# Worked example: maximum shift of a host atom and gap between filled and empty levels of point defects in crystals that contain silicon

For this exercise we take 7 point defects in crystals that contain silicon and tabulate their maximum shift of a host atom and gap between filled and empty levels. Every value was calculated with r2SCAN+D3(BJ), using the unnamed code.

```
crystal     crystal structure                                      defect  max. shift of a host atom (Å)  gap between filled and empty levels (eV)
Mg2SiO4                spinel                 O vacancy, cell of 55 atoms                           0.10                                      3.88
Si3SnO8                  Immm   O vacancy (site 2 of 3), cell of 47 atoms                           0.30                                      3.20
Si3SnC4                 P-43m         Sn-on-Si antisite, cell of 64 atoms                           0.21                                      1.95
ZrSiC2                    R3m                Si vacancy, cell of 63 atoms                           0.55                                      0.06
SiC                      C2/m  Si vacancy (3-fold site), cell of 47 atoms                           0.26                                      0.05
Zn2SiGeAs4                I-4  Zn vacancy (site 1 of 2), cell of 39 atoms                           0.25                                      0.00
Si2GeN4                  Imma  Si vacancy (4-fold site), cell of 55 atoms                           0.25                                      0.00
```

The maximum shift of a host atom is largest for the Si vacancy in ZrSiC2 (0.55 Å) and smallest for the O vacancy in Mg2SiO4 (0.10 Å). In this table there is no clear relation between the gap between filled and empty levels and the maximum shift of a host atom. Taking the 3 crystals that contain carbon on their own, we find a mean maximum shift of a host atom of 0.34 Å. For the remainder the mean is 0.23 Å.